Band gap and formation energy of crystals of space group Pm that contain selenium

This table gives calculated band gap and formation energy for 14 crystals of space group Pm that contain selenium. The calculations used PBEsol and were run in GPAW 26.7.0. No calculation was needed for the mean atomic mass. It is fixed by each formula.

| crystal | band gap (eV) | formation energy (eV/atom) | mean atomic mass (u) |
|---|---|---|---|
| Hg2Pb2TeSe3 | 0.6 | -0.29 | 147.51 |
| Cd2Hg2Te3Se | 0.0 | -0.29 | 135.97 |
| Cd2Hg2TeSe3 | 0.0 | -0.36 | 123.81 |
| MgHg3Se4 | 0.0 | -0.46 | 117.74 |
| GeSnPb2Se2S2 | 0.0 | -0.44 | 103.48 |
| Ge2BiSb3Se8 | 0.0 | -0.08 | 96.52 |
| Zn2Cd2TeSe3 | 0.7 | -0.54 | 90.01 |
| ScRh6Se2C2 | 0.0 | -0.14 | 76.76 |
| ZnCdCu4Si2Se8 | 0.4 | -0.37 | 69.99 |
| Ga2In2SeS3 | 1.0 | -0.55 | 68.03 |
| Al2GaInSe5S | 0.7 | -0.64 | 66.54 |
| Pb2SeSO6 | 2.9 | -1.20 | 62.14 |
| MgZn3SeS3 | 1.9 | -0.92 | 49.45 |
| Ge2SeSO6 | 2.6 | -1.02 | 35.23 |

The highest formation energy belongs to Ge2BiSb3Se8 (-0.08 eV/atom), the lowest formation energy to Pb2SeSO6 (-1.20 eV/atom). Ordering the crystals by rising band gap puts them roughly in order of falling formation energy. The tendency does not hold for Hg2Pb2TeSe3 and MgHg3Se4. With 0.6 eV, Hg2Pb2TeSe3 has a larger band gap than MgHg3Se4 (0.0 eV), while its formation energy, -0.29 eV/atom, is higher than that of MgHg3Se4 (-0.46 eV/atom). A calculation like this says nothing about whether each crystal can be made. A few of them are known only on paper.